Table of Fermi velocities for crystals of space group I4/mmm

For 10 crystals of space group I4/mmm, the Fermi velocities were computed with PBEsol using FLEUR, and the results are collected in the following table. All structures were relaxed beforehand with r2SCAN, and these geometries were kept for the present calculations. The mean atomic mass in the table is not a calculated result but follows from the chemical formula.

```
crystal,mean atomic mass (u),mean Fermi velocity (×10⁵ m/s)
TiAl3,32,4.591
V2Al,43,2.763
NbSi2,50,6.742
Cu3Pd,74,7.725
VMo2,81,6.828
Ag3Pd,108,9.816
Ag3Sn,111,9.078
AgPt3,173,2.775
Au3Pd,174,9.025
AuPt2,196,3.503
```

Of the crystals listed, Ag3Pd has the highest Fermi velocity, 9.816 ×10⁵ m/s, and V2Al has the lowest Fermi velocity, 2.763 ×10⁵ m/s. No tendency linking the mean atomic mass to the Fermi velocity could be identified from these data. Separating the 3 crystals that contain palladium from the others gives mean Fermi velocities of 8.855 ×10⁵ m/s and 5.183 ×10⁵ m/s, respectively. A comparison of AgPt3 and Au3Pd shows that a similar mean atomic mass (173 u, 174 u) does not imply a similar Fermi velocity (2.775 ×10⁵ m/s, 9.025 ×10⁵ m/s).